### Poisson's ratio, formation energy, Debye temperature and lattice parameter a computed for crystals of the Cu3Au type that contain platinum

This table holds Poisson's ratio, formation energy, Debye temperature and lattice parameter a for 10 crystals of the Cu3Au type that contain platinum, each obtained from MACE-MPA-0 calculations run in MACE.

| crystal | Poisson's ratio | formation energy (eV/atom) | elastic Debye temperature (K) | a (Å) |
|---|---|---|---|---|
| InPt3 | 0.358 | -0.38 | 242 | 4.056 |
| ScPt3 | 0.311 | -1.06 | 299 | 4.021 |
| AuPt3 | 0.394 | 0.07 | 205 | 4.010 |
| NbPt3 | 0.353 | -0.50 | 275 | 3.998 |
| TaPt3 | 0.372 | -0.54 | 246 | 3.988 |
| PtW3 | 0.363 | -0.01 | 290 | 3.977 |
| GaPt3 | 0.363 | -0.44 | 256 | 3.943 |
| VPt3 | 0.303 | -0.44 | 347 | 3.924 |
| CuPt3 | 0.346 | -0.10 | 277 | 3.889 |
| Ni3Pt | 0.309 | -0.06 | 392 | 3.656 |

Of all entries, AuPt3 reaches the highest Poisson's ratio (0.394), while VPt3 has the lowest (0.303). The Debye temperature and the Poisson's ratio tend to move in opposite directions across the table. The trend breaks for PtW3 and NbPt3. Although the Debye temperature of PtW3 is higher, at 290 K against 275 K, its Poisson's ratio of 0.363 is higher than the 0.353 of NbPt3.